## Table of defect formation energy, outward shift of the neighbours and maximum shift of a host atom for tungsten vacancies in crystals that contain sulfur

The table lists the defect formation energy, outward shift of the neighbours and maximum shift of a host atom of 10 tungsten vacancies in crystals that contain sulfur. All values were calculated with PBE+D3(BJ) in the unnamed code.

```
crystal    crystal structure                                                                             defect  defect formation energy (eV)  mean outward shift of neighbours (Å)  max. shift of a host atom (Å)
WS2                 P6_3/mmc              W vacancy, +2.4% biaxial strain in the (0001) plane, cell of 23 atoms                         6.299                                 0.030                          0.084
W2SeS3                  P3m1  W vacancy (next to 6 S), +1% biaxial strain in the (0001) plane, cell of 23 atoms                         6.309                                 0.025                          0.083
NbW3S8                  Pmm2                                          W vacancy (site 2 of 3), cell of 23 atoms                         6.417                                 0.023                          0.091
W4SeS7                  P3m1                                          W vacancy (site 4 of 4), cell of 47 atoms                         6.359                                 0.002                          0.079
WSeS                    C2/m                                          W vacancy (site 1 of 2), cell of 23 atoms                         5.185                                 0.000                          0.478
WMoS4                  P-3m1                                                        W vacancy, cell of 47 atoms                         6.428                                -0.002                          0.077
W3MoS8                  Imm2                                          W vacancy (site 1 of 2), cell of 23 atoms                         6.673                                -0.014                          0.045
W3MoTe4S4                 Pm                           W vacancy (next to 2 Mo, 1 S and 5 Te), cell of 23 atoms                         1.984                                -0.021                          0.424
ReW2MoS8                Pmm2                                          W vacancy (site 1 of 2), cell of 23 atoms                         6.047                                -0.023                          0.089
WMoSe2S2                  Cm                                                        W vacancy, cell of 35 atoms                         6.008                                -0.025                          0.106
```

The maximum shift of a host atom is largest for the W vacancy in WSeS and smallest for the W vacancy in W3MoS8. The values are 0.478 Å and 0.045 Å. In most pairs of crystals, the one with the higher defect formation energy has the smaller maximum shift of a host atom. The W vacancy in NbW3S8 is an exception. Its defect formation energy is higher than that of the W vacancy in WS2, 6.417 eV against 6.299 eV. Yet its maximum shift of a host atom is larger, 0.091 Å against 0.084 Å.